## Crystals of the CdI2 type: calculated band gap, volume per atom and density

Using VASP with r2SCAN, we calculated the band gap, volume per atom and density of 7 crystals of the CdI2 type, and the results are collected in the table. The mean atomic mass needs no calculation beyond the formula itself.

```
crystal  band gap (eV)  mean atomic mass (u)  volume per atom (Å³)  density (g/cm³)
CdI2               2.8                   122                 38.17              5.3
TiTe2              0.0                   101                 28.34              5.9
ZrS2               1.4                    52                 23.94              3.6
TaSe2              0.0                   113                 23.47              8.0
HfS2               1.4                    81                 23.37              5.7
Zr2S               0.0                    72                 20.33              5.8
Ta2N               0.0                   125                 13.39             15.5
```

Ta2N has the highest density in the table, at 15.5 g/cm³, and ZrS2 the lowest, at 3.6 g/cm³. Crystals with a higher density mostly have a smaller band gap, though there are exceptions. CdI2 and ZrS2 run against this tendency: CdI2 has the higher density of the two (5.3 g/cm³ against 3.6 g/cm³), yet its band gap is larger (2.8 eV against 1.4 eV). Similar density need not mean similar band gap: HfS2 (5.7 g/cm³, 1.4 eV) and Zr2S (5.8 g/cm³, 0.0 eV) show this. Of the entries, 3 contain sulfur. Their mean density is 5.0 g/cm³, against 8.7 g/cm³ for the remainder.